The table lists surface energy, mean nearest-neighbour distance and minimum direct gap for 13 films that contain gallium. All values were calculated with PBE in VASP.

```
crystal            crystal structure    film  surface energy (J/m²)  mean nearest-neighbour distance (Å)  minimum direct gap (eV)
GaAlN2(11-20)                    R3m   7.9 Å                   1.96                                1.870                      1.8
AlGa3AsP3(010)                    Cm   5.9 Å                   0.77                                2.375                      0.6
Al3GaAs3P(11-20)                 R3m   6.0 Å                   0.75                                2.425                      0.4
GaP(0001)                       R-3m   6.4 Å                   0.75                                2.277                      2.1
Ga3AsP2(010)                    Imm2  17.8 Å                   0.74                                2.390                      1.2
GaAlP2(010)                   Pmc2_1  13.4 Å                   0.62                                2.346                      1.6
Ga3As2P(010)                    Imm2   6.0 Å                   0.62                                2.424                      0.9
Al3Ga2As5(100)                  Imm2   4.1 Å                   0.52                                2.419                      1.8
GaInP2(11-20)                   P3m1   4.0 Å                   0.43                                2.365                      2.0
Al2Ga3Sb2As3(100)              I-4m2   4.2 Å                   0.43                                2.484                      1.0
AlGaSbP(11-20)                   R3m   4.2 Å                   0.38                                2.403                      1.8
GaInTe2(11-20)                  R-3m   8.6 Å                   0.21                                2.900                      0.4
Ga2AsN(11-20)                   P3m1   3.6 Å                   0.02                                2.003                      2.0
```

- In this table, a larger mean nearest-neighbour distance tends to go with a smaller minimum direct gap. The tendency has exceptions.
- Al3Ga2As5(100) and AlGa3AsP3(010) are an example of an exception. Although the mean nearest-neighbour distance of Al3Ga2As5(100) is larger, at 2.419 Å against 2.375 Å, its minimum direct gap is larger, at 1.8 eV against 0.6 eV.
- The largest mean nearest-neighbour distance in the table is that of GaInTe2(11-20), 2.900 Å. The smallest is that of GaAlN2(11-20), 1.870 Å.